Here I collect 9 crystals that contain oxygen and give their mean nearest-neighbour distance, density and band gap, each calculated with LDA using GPAW.

| crystal | mean nearest-neighbour distance (Å) | density (g/cm³) | band gap (eV) |
|---|---|---|---|
| Ba2TaBiO6 (Fm-3m) | 2.205 | 8.24 | 2.4 |
| LaLuO3 (P3m1) | 2.248 | 8.65 | 4.0 |
| SrCaTi2O6 (P4/mmm) | 2.069 | 4.70 | 1.9 |
| SiO2 (I4_1/amd) | 1.760 | 3.89 | 6.3 |
| InAgO2 (R-3m) | 2.061 | 7.51 | 0.4 |
| GeO2 (P3_121) | 1.755 | 4.49 | 3.3 |
| Al2CoO4 (spinel) | 1.906 | 4.55 | 0.4 |
| LaTaO4 (P-4m2) | 2.145 | 8.87 | 1.9 |
| LiGaO2 (Pna2_1) | 1.888 | 4.19 | 3.2 |

Crystals with a higher density mostly have a larger mean nearest-neighbour distance as well. InAgO2 and SrCaTi2O6 go against this: with 7.51 g/cm³ against 4.70 g/cm³, InAgO2 has the higher density, while its mean nearest-neighbour distance (2.061 Å) is smaller than that of SrCaTi2O6 (2.069 Å). Of all the crystals here, LaTaO4 has the highest density (8.87 g/cm³), while SiO2 has the lowest (3.89 g/cm³).